For 14 crystals that contain carbon I computed the density, formation energy and volume per atom with MACE-MPA-0. The calculations were carried out in MACE, and the table summarizes the results. The mean atomic mass is given for reference and comes from the chemical formula, not from any calculation.

```
crystal            mean atomic mass (u)  density (g/cm³)  formation energy (eV/atom)  volume per atom (Å³)
Ge2Te6C (C222)                      103             4.13                        0.45                41.252
Rb2PtC2 (P-3m1)                      78             5.00                       −0.13                25.930
Si5Sn2C (Cm)                         49             4.00                        0.27                20.219
Ge2C (P3m1)                          52             5.72                        0.47                15.216
ZrTiMoC (P6_3mc)                     62             6.75                       −0.29                15.190
SrHfCO (R3m)                         74             8.27                       −1.48                14.770
Hf2SiC (Pmc2_1)                      99            11.61                       −0.36                14.200
SiSnC2 (P6_3mc)                      43             5.23                        0.37                13.552
HfTaNb2C4 (P-6m2)                    74             9.21                       −0.50                13.375
TaCrWC (P-3m1)                      107            13.37                        0.02                13.319
ZrHf3C2N2 (P4mm)                     85            11.53                       −1.44                12.217
NbSi2C3 (P3m1)                       31             4.30                       −0.04                11.927
ZrTa2C3 (I4/mmm)                     82            11.53                       −0.75                11.741
TaWC2 (R-3m)                         97            14.94                       −0.21                10.801
```

The volume per atom and the density broadly run against each other in this table. A larger volume per atom usually comes with a lower density. I find a departure from this tendency in SrHfCO and NbSi2C3. The volume per atom is 14.770 Å³ for SrHfCO and 11.927 Å³ for NbSi2C3, so it is larger for SrHfCO, yet the density of SrHfCO, 8.27 g/cm³, is higher than the 4.30 g/cm³ of NbSi2C3.

Despite its larger volume per atom, SrHfCO has the higher density, because its atoms are heavier on average than those of NbSi2C3 (74 u against 31 u). I find a clear difference in density between NbSi2C3 and ZrTa2C3, 4.30 g/cm³ against 11.53 g/cm³, even though their volumes per atom are close at 11.927 Å³ and 11.741 Å³. The volume per atom ranges from 10.801 Å³ for TaWC2 to 41.252 Å³ for Ge2Te6C.